Maximum zone-centre phonon frequency without LO shift, Young's modulus and elastic constant C12 calculated for crystals of space group P4mm

We consider 8 crystals of space group P4mm. Their maximum zone-centre phonon frequency without LO shift, Young's modulus and elastic constant C12 were calculated at the SevenNet-l3i5+D3(BJ) level with SevenNet 0.13.0 and are listed in the table.

```
crystal,"max. phonon at Γ, no LO shift (cm⁻¹)",Young's modulus (GPa),C12 (GPa)
ScAl2GaN4,783.8,346.6,59.0
Li2TaNbO6,932.5,154.8,44.9
TiSnPb2O6,731.5,147.6,81.9
HfTiPb2O6,761.0,139.8,95.4
TiSnO3,795.0,94.1,70.7
NaTi2BiO6,773.8,91.2,60.1
LuScBr2O2,568.6,62.0,44.0
Ba2SnPbF8,433.4,33.1,1.6
```

The Young's modulus ranges from 33.1 GPa for Ba2SnPbF8 to 346.6 GPa for ScAl2GaN4. The Young's modulus and the maximum zone-centre phonon frequency without LO shift broadly rise together: a higher Young's modulus usually goes with a higher maximum zone-centre phonon frequency without LO shift. TiSnPb2O6 runs against this trend. Its Young's modulus is higher than that of TiSnO3 (147.6 GPa against 94.1 GPa), yet its maximum zone-centre phonon frequency without LO shift is lower (731.5 cm⁻¹ against 795.0 cm⁻¹).